Calculations with PBEsol, carried out in GPAW, gave the work function and surface energy of 7 films that contain silver shown in the table.

\begin{tabular}{lrrrr}
\hline
crystal & crystal structure & film & work function (eV) & surface energy (J/m²) \\
\hline
InCuAg2(11-20) & P3m1 & 7.4 Å & 4.245 & 0.72 \\
In4CuAg(100) & I422 & 10.2 Å & 4.015 & 0.75 \\
LiGaAg2(110) & Heusler & 4.4 Å & 3.781 & 0.87 \\
Cu2AgSn(100) & Pmmn & 8.8 Å & 4.626 & 0.90 \\
Ni2AgSn(110) & Heusler & 4.3 Å & 4.578 & 1.21 \\
CuAgRu(100) & I4mm & 5.2 Å & 4.605 & 1.64 \\
AgAuPt2(010) & C2/m & 7.0 Å & 4.856 & 1.79 \\
\hline
\end{tabular}

A tendency was seen for the surface energy to be higher in crystals with a larger work function. An exception was InCuAg2(11-20), whose work function of 4.245 eV exceeded the 3.781 eV of LiGaAg2(110), while its surface energy of 0.72 J/m² was lower than the 0.87 J/m² of LiGaAg2(110). Although the work function of Ni2AgSn(110) (4.578 eV) was close to that of CuAgRu(100) (4.605 eV), the surface energy differed markedly, at 1.21 J/m² against 1.64 J/m². The work function was largest for AgAuPt2(010) (4.856 eV) and smallest for LiGaAg2(110) (3.781 eV).